## Data for crystals that contain gallium: band gaps

For 10 crystals that contain gallium, the band gaps were calculated with B3LYP, using VASP 6.6.1. The values are given in the table below. Relaxation of the crystal structures had been carried out with PBEsol in advance. The mean atomic mass in the table is not a result of the calculations but follows from the formula.

| crystal | structure | mean atomic mass (u) | band gap (eV) |
|---|---|---|---|
| Al2GaInO6 | R3 | 33.45 | 5.205 |
| AlGaO3 | R3m | 28.94 | 4.778 |
| ScGaInN3 | Imm2 | 45.25 | 2.664 |
| Ga2TeSeS | Cc | 75.62 | 2.227 |
| GaCuW2O8 | C2/c | 52.41 | 2.015 |
| Al3Ga2InAs6 | Cm | 65.40 | 2.008 |
| GaIn3P4 | Amm2 | 67.26 | 1.807 |
| Ga2SbP | P-4m2 | 73.05 | 1.278 |
| AlGaInSb3 | Imm2 | 96.13 | 1.229 |
| GaSb | wurtzite | 95.74 | 1.090 |

For most entries, a higher mean atomic mass is accompanied by a smaller band gap. Ga2TeSeS and Al3Ga2InAs6 run against this tendency. Although Ga2TeSeS has the higher mean atomic mass (75.62 u, compared with 65.40 u for Al3Ga2InAs6), its band gap of 2.227 eV is larger than the 2.008 eV of Al3Ga2InAs6.